The data set covers 10 point defects in crystals that contain silicon. Their outward shift of the neighbours and defect formation energy are computed values, from MACE-MPA-0 calculations run in MACE.

```
crystal    crystal structure                                                     defect  mean outward shift of neighbours (Å)  defect formation energy (eV)
ThCoSi3                 I4mm                        Th-on-Co antisite, cell of 25 atoms                                 0.321                          6.92
Mg2SiGeO6                 Cm  O vacancy (next to 2 Ge, 1 Mg and 1 Si), cell of 29 atoms                                -0.031                          4.45
SiGe2SnO8               Pmmm                 O vacancy (next to 1 Si), cell of 35 atoms                                 0.172                          4.10
Si2Sn                   P3m1                 Sn vacancy (site 2 of 2), cell of 23 atoms                                -0.397                          2.66
Si2Ge                     Cm                 Si vacancy (site 2 of 8), cell of 35 atoms                                -0.225                          2.58
Si5SnC6                 P3m1                               Sn vacancy, cell of 47 atoms                                -0.127                          2.40
SiGe5N8                 R-3m                 N vacancy (next to 4 Ge), cell of 27 atoms                                -0.049                          2.26
SiGe3                 P6_3mc                               Si vacancy, cell of 31 atoms                                -0.248                          1.93
SiGe7                    R3m                 Ge vacancy (site 4 of 7), cell of 31 atoms                                -0.304                          1.74
Si4Ge11C                  Pm                 Si vacancy (site 1 of 4), cell of 31 atoms                                -0.292                          1.60
```

As a rule, though not without exception, a higher defect formation energy is accompanied by a larger outward shift of the neighbours in this set. The trend does not hold for the Sn vacancy in Si2Sn and the N vacancy in SiGe5N8. Although the Sn vacancy in Si2Sn has the higher defect formation energy of the two (2.66 eV versus 2.26 eV), its outward shift of the neighbours of -0.397 Å is smaller than that of the N vacancy in SiGe5N8 (-0.049 Å). The Th-on-Co antisite in ThCoSi3 has the largest outward shift of the neighbours of all entries, at 0.321 Å. At the other end is the Sn vacancy in Si2Sn, with -0.397 Å. Defect energies are given for neutral defects, with atoms exchanged with the pure elements.